Computed density and band gap for a set of crystals that contain oxygen

We calculated the density and band gap of 7 crystals that contain oxygen at the rVV10 level with the unnamed plane-wave code. The values are listed in the table below. We note that the mean atomic mass follows from the composition and was not computed.

```
crystal      structure  density (g/cm³)  band gap (eV)  mean atomic mass (u)
CO               P2_13            1.164           5.74                    14
SeO2        P2_12_12_1            4.115           3.15                    37
LuNbSiGeO8       I-4m2            5.889           2.80                    41
CaCdO2          P4/mmm            5.539           0.31                    46
In2NiO4         spinel            6.328           0.00                    50
TiTa3O8           P2/m            8.391           0.00                    60
ZnCdO2          P4/mmm            7.147           0.00                    52
```

On the whole, the band gap tends to be smaller where the mean atomic mass is higher.